Summary of distance to the site's neighbours and change in volume per atom for point defects in crystals that contain gallium

This memo reports the distance to the site's neighbours and change in volume per atom of 9 point defects in crystals that contain gallium. All values were calculated with r2SCAN using GPAW.

| crystal | crystal structure | defect | mean distance to neighbours (Å) | change in volume (%) |
|---|---|---|---|---|
| Al5GaAs6 | P3m1 | 20% Si | 2.413 | -0.4 |
| Al2GaAs3 | P3m1 | S-doped, cell of 24 atoms | 2.470 | -0.3 |
| YGa5Co | P4/mmm | Ni-doped, cell of 28 atoms | 2.472 | 0.4 |
| Al2GaIn2Sb5 | Imm2 | 20% Sn | 2.693 | 0.4 |
| AlGa3SbAs3 | Pm | Cd-doped, cell of 32 atoms | 2.641 | 1.0 |
| Ga2HgS4 | I-4 | In-doped, cell of 35 atoms | 2.564 | 1.3 |
| Ti2GaC | P6_3/mmc | 25% Pb | 3.062 | 3.5 |
| Ga2Se3 | Cc | 25% Ge | 2.525 | 3.9 |
| Ga5Pd | I4/mcm | In-doped, cell of 24 atoms | 2.842 | 4.9 |

- The largest distance to the site's neighbours in the table belongs to Ti2GaC with 25% Pb (3.062 Å). The smallest belongs to Al5GaAs6 with 20% Si (2.413 Å).
- A tendency is apparent: where the change in volume per atom is larger, the distance to the site's neighbours is usually larger as well.
- The tendency is not followed by Ga2Se3 with 25% Ge and Al2GaIn2Sb5 with 20% Sn. Here Ga2Se3 with 25% Ge has the larger change in volume per atom, 3.9 % compared with 0.4 %, while its distance to the site's neighbours of 2.525 Å is smaller than the value of 2.693 Å for Al2GaIn2Sb5 with 20% Sn.
- The 3 crystals that contain arsenic have a mean distance to the site's neighbours of 2.508 Å, compared with 2.693 Å for the remaining crystals.